Table contents: density, lattice parameter a and band gap of 7 crystals with the rock-salt structure, from PBE+D3(BJ) calculations performed with Quantum ESPRESSO 7.5.

```
crystal  density (g/cm³)   a (Å)  band gap (eV)
LiF                2.706  3.9933            9.4
RbI                3.595  7.3209            3.9
BaSe               5.016  6.5916            1.9
BaTe               5.185  6.9753            1.5
CdS                5.997  5.4290            0.2
SbTe               6.846  6.2312            0.0
SnAs               6.869  5.7209            0.0
```

Within this table, lattice parameter a does not follow density in any evident way. RbI has the largest lattice parameter a in the table (7.3209 Å), and LiF has the smallest lattice parameter a (3.9933 Å).